The table below lists the elastic constant C13, elastic constant C11 and shear modulus of 11 crystals that contain zinc, all calculated with PET-OMat-S+D3(BJ) in UPET.

```
crystal	structure	C13 (GPa)	C11 (GPa)	shear modulus (GPa)
ZnSnS3	P3m1	5.7	82	16.2
Zn3CdCl8	R-3m	9.3	69	11.1
Zn2NCl	R3m	13.6	134	13.0
ZnSnS3	R-3	20.7	134	17.6
ZnCdHgTe3	P3m1	27.4	60	14.1
HgZnTe2	R3m	27.8	67	16.1
Mg3Zn3Te5S	P3m1	27.9	70	16.1
Zn5Te3S2	R3m	31.7	93	24.1
ZnAlGaSe4	I-4	33.5	63	27.3
CdZnS2	P3m1	46.5	90	21.6
ZnGeN2	R3m	72.3	276	79.4
```

Moving to entries with a higher shear modulus, one usually finds that the elastic constant C13 is higher as well. An exception is ZnSnS3 (P3m1): its shear modulus (16.2 GPa) is higher than that of ZnCdHgTe3 (14.1 GPa), yet its elastic constant C13, 5.7 GPa, is lower than that of ZnCdHgTe3 (27.4 GPa). Another exception concerns ZnSnS3 (R-3) and Mg3Zn3Te5S: ZnSnS3 (R-3) has the higher shear modulus of the two (17.6 GPa versus 16.1 GPa), yet its elastic constant C13 (20.7 GPa) is lower than that of Mg3Zn3Te5S (27.9 GPa). With 72.3 GPa, ZnGeN2 shows the highest elastic constant C13 in the table, while the lowest elastic constant C13, 5.7 GPa, belongs to ZnSnS3 (P3m1).

Whether each of these crystals can actually be made is not shown by such calculations. Some are known only on paper.